For this report I calculated the maximum shift of a host atom, outward shift of the neighbours and defect formation energy of 16 point defects in crystals that contain copper with PBE, using VASP 6.6.1, and the results are collected in the table.

\begin{tabular}{lrrrrr}
\hline
crystal & crystal structure & defect & max. shift of a host atom (Å) & mean outward shift of neighbours (Å) & defect formation energy (eV) \\
\hline
GaInCu2S4 & I-4 & In-on-Cu antisite (site 2 of 2), cell of 32 atoms & 0.274 & 0.3 & 2.138 \\
CuS & P6\_3/mmc & Cu vacancy (4-fold site), cell of 35 atoms & 0.129 & 0.0 & 0.684 \\
InCu2Ag3 & P-6m2 & Cu-on-Ag antisite (next to 12 Ag), cell of 24 atoms & 0.088 & 0.0 & 0.389 \\
CuPt3 & Cu3Au type & Cu vacancy, cell of 31 atoms & 0.031 & 0.0 & 0.678 \\
Al3Cu2 & P-3m1 & Al-on-Cu antisite, cell of 30 atoms & 0.136 & 0.1 & 1.247 \\
In5CuSe4S4 & Cmm2 & S vacancy (next to 1 Cu and 2 In), cell of 27 atoms & 0.644 & 0.0 & 1.662 \\
CuSnO2 & Pm & Cu vacancy (site 2 of 3), cell of 23 atoms & 0.252 & 0.2 & 1.028 \\
Co2CuS4 & spinel & Co-on-Cu antisite, cell of 28 atoms & 0.093 & -0.1 & -0.123 \\
La2CuAgSb4 & P-4m2 & Sb vacancy (site 2 of 3), cell of 31 atoms & 0.057 & 0.0 & 1.207 \\
AlInCu2O4 & P-3m1 & Cu vacancy, cell of 31 atoms & 0.092 & 0.1 & 1.085 \\
Cu3AgBr4 & P-42m & Cu-on-Ag antisite, −2\% biaxial strain in the (001) plane, cell of 32 atoms & 0.198 & -0.2 & 0.151 \\
Al2Cu & CdI2 type & Cu-on-Al antisite, cell of 27 atoms & 0.041 & 0.0 & -0.060 \\
Cu2O & Cmme & Cu vacancy (site 1 of 2), +2.4\% biaxial strain in the (110) plane, cell of 23 atoms & 0.071 & -0.1 & -0.114 \\
AlCuSe2 & I-42d & Se vacancy, cell of 31 atoms & 0.648 & 0.1 & 3.070 \\
AlCu & P-1 & Al vacancy (next to 6 Al and 6 Cu), cell of 29 atoms & 0.154 & -0.1 & 0.992 \\
La3CuGeSe7 & P6\_3 & Se vacancy (site 3 of 3), cell of 23 atoms & 0.441 & -0.4 & 1.425 \\
\hline
\end{tabular}

In general I found that a higher defect formation energy goes together with a larger maximum shift of a host atom, but not in every case. I noticed at least one case that does not fit. With 1.207 eV, the defect formation energy of the Sb vacancy in La2CuAgSb4 is higher than the 0.151 eV of the Cu-on-Ag antisite in Cu3AgBr4, but the maximum shift of a host atom of the Sb vacancy in La2CuAgSb4 is smaller, at 0.057 Å against 0.198 Å. For the 3 crystals that contain selenium, I got a mean defect formation energy of 2.052 eV, compared with 0.716 eV for all other crystals in the table. The defects are neutral, and their energies are for atoms exchanged with the pure elements.